# Values of shear modulus, lattice parameter a and formation energy for crystals of space group P3m1 that contain tellurium

Below are 8 crystals of space group P3m1 that contain tellurium with their shear modulus, lattice parameter a and formation energy. All values were calculated with PBE using VASP 6.6.1.

```
crystal     shear modulus (GPa)  a (Å)  formation energy (eV/atom)
BaZn2TeC                  17.71  4.113                      -0.036
MgZn3Te2S2                23.09  4.171                      -0.733
Pb3TeSeS                  26.37  4.427                      -0.495
Zn2CdTe3                  18.33  4.470                      -0.446
MgZnTe2                   15.59  4.473                      -0.655
MgZnCdTe3                 14.93  4.547                      -0.582
MgCdTe2                   12.43  4.643                      -0.664
MgHgTe2                   12.15  4.662                      -0.506
```

Crystals with a higher shear modulus tend to have a smaller lattice parameter a. Compare Pb3TeSeS with BaZn2TeC. Although the shear modulus of Pb3TeSeS is higher (26.37 GPa against 17.71 GPa), its lattice parameter a is larger, at 4.427 Å against 4.113 Å.